Results for crystals of two elements: band gap and mean nearest-neighbour distance

This table contains calculated values of band gap and mean nearest-neighbour distance for 6 crystals of two elements. The calculations used BLYP+D3(BJ) and were carried out in SIESTA. Unlike the other quantities, the mean atomic mass requires no calculation of the crystal. It is fixed by the formula.

```
crystal	structure	band gap (eV)	mean nearest-neighbour distance (Å)	mean atomic mass (u)
MgCl2	R-3m	5.6	2.5181	31.74
Mg3Sb2	P-3m1	0.3	2.8426	63.29
LiO	P6_3/mmc	1.9	1.8056	11.47
SiO2	I4_1/amd	5.9	1.7776	20.03
Al2O3	R-3c	6.2	1.8621	20.39
CdO	wurtzite	0.0	2.2186	64.20
```

The largest mean nearest-neighbour distance in the table belongs to Mg3Sb2 (2.8426 Å), the smallest to SiO2 (1.7776 Å). Crystals with a larger mean nearest-neighbour distance mostly have a higher mean atomic mass as well. Compare MgCl2 (mean nearest-neighbour distance 2.5181 Å, mean atomic mass 31.74 u) with CdO (mean nearest-neighbour distance 2.2186 Å, mean atomic mass 64.20 u). Here the crystal with the larger mean nearest-neighbour distance has the lower mean atomic mass.